# Table: ionisation energy, band gap and electron affinity of films that contain oxygen

Calculated ionisation energy, band gap and electron affinity for 7 films that contain oxygen are tabulated here. Method: optB88-vdW, program: CP2K 2026.2. Structures were relaxed beforehand with r2SCAN.

```
crystal,crystal structure,film,ionisation energy (eV),band gap (eV),electron affinity (eV)
HfTiO4(100),I-4m2,7.8 Å,7.102,3.0,4.137
SrBi2O6(11-20),P-31m,5.6 Å,7.411,0.9,6.492
Cs2O(11-20),R-3m,4.1 Å,2.342,0.7,1.597
NaSbO3(11-20),R-3,10.7 Å,7.303,2.1,5.192
HfO2(100),P4_2/nmc,3.6 Å,6.653,4.0,2.613
GaCuO2(11-20),R-3m,5.9 Å,5.035,0.6,4.420
NaReO4(001),I4_1/a,5.8 Å,8.320,3.8,4.561
```

- The electron affinity and the ionisation energy tend to rise together, with some exceptions.
- SrBi2O6(11-20) and NaReO4(001) run against this: SrBi2O6(11-20) has the larger electron affinity (6.492 eV against 4.561 eV), yet its ionisation energy is lower, 7.411 eV against 8.320 eV.
- The ionisation energy spans 2.342 eV (Cs2O(11-20)) to 8.320 eV (NaReO4(001)).